Listed here are the mean nearest-neighbour distance and density of 19 crystals that contain boron, as obtained from PET-OMat-S calculations run in UPET. Unlike the other columns, the mean atomic mass is taken from the formula, not from the calculations.

```
crystal     structure  mean nearest-neighbour distance (Å)  density (g/cm³)  mean atomic mass (u)
Ag2B             Pnnm                                2.218            7.983                 75.52
Al2InBP4         P3m1                                2.263            3.182                 37.94
TiFeB2         Pmn2_1                                2.001            5.668                 31.33
AlInBAs3           Cm                                2.268            4.832                 62.90
Al2GaBN4           Pm                                1.748            4.095                 23.82
B3SbAs2          Imm2                                2.111            5.475                 50.67
Pt5B4        P6_3/mmc                                2.168           15.864                113.18
Fe3CoB4          C222                                1.966            7.051                 33.71
ScB4P5            R3m                                2.030            2.985                 24.31
Y3Sc2BN6         P3m1                                2.267            5.178                 37.62
TaNbB2         P4/mmm                                2.305           10.011                 73.87
ScGaB2N4          I-4                                1.706            4.564                 24.04
Mn2WB4           Immm                                1.966            9.368                 48.14
NdCoB2         Pmn2_1                                2.071            7.181                 56.20
AlB2N3           Imm2                                1.621            3.401                 15.10
LiAuSi2B2       P-3m1                                2.241            5.794                 46.95
In2B2AsPN2         Pm                                1.834            5.447                 48.15
FeCoNi4B6          Cm                                1.950            7.210                 34.53
AlInB2Sb4          Cm                                2.428            5.328                 81.31
```

Of the crystals in the table, AlInB2Sb4 has the largest mean nearest-neighbour distance (2.428 Å) and AlB2N3 the smallest (1.621 Å). Crystals with a larger mean nearest-neighbour distance mostly have a higher mean atomic mass as well. The tendency does not hold for Y3Sc2BN6 and NdCoB2. With 2.267 Å against 2.071 Å, Y3Sc2BN6 has the larger mean nearest-neighbour distance, but with 37.62 u against 56.20 u, its mean atomic mass is lower. We also find the tendency broken for ScB4P5 relative to In2B2AsPN2. Even though the mean nearest-neighbour distance of ScB4P5 is larger (2.030 Å, against 1.834 Å for In2B2AsPN2), the computed mean atomic mass of ScB4P5, 24.31 u, is lower than the 48.15 u obtained for In2B2AsPN2.